For 16 crystals of space group I4/mmm, the volume per atom and formation energy were calculated with r2SCAN+D3(BJ)-ATM using the unnamed code, and the results are collected in the table below.

```
crystal    volume per atom (Å³)  formation energy (eV/atom)
Sr2TiO4                  13.487                     -3.3977
AlCu8                    11.590                     -0.0849
Ba3Sn2Te7                37.458                     -1.0130
Ba3Zr2Te7                37.264                     -1.4719
La3Te2S                  31.066                     -2.0170
Sc4InN5                  11.560                     -1.7801
In4Ag3                   21.583                      0.0102
SrCu2S2                  17.517                     -1.1304
Ba3Hf2Te7                36.781                     -1.4325
KLaZrSnO6                13.648                     -2.9854
Ta5Te2                   21.167                     -0.2190
LiAuO                    13.171                     -1.0883
Mg3Zn2O5                  9.396                     -2.4365
ZrPd7As2                 16.343                     -0.5772
Cu5Ag3                   13.590                      0.1430
V8Au                     13.523                     -0.0619
```

Knowing the formation energy of a crystal in this table tells us little about its volume per atom. Of the crystals in the table, 4 contain oxygen. Their mean formation energy is -2.4770 eV/atom, whereas that of the rest is -0.8029 eV/atom.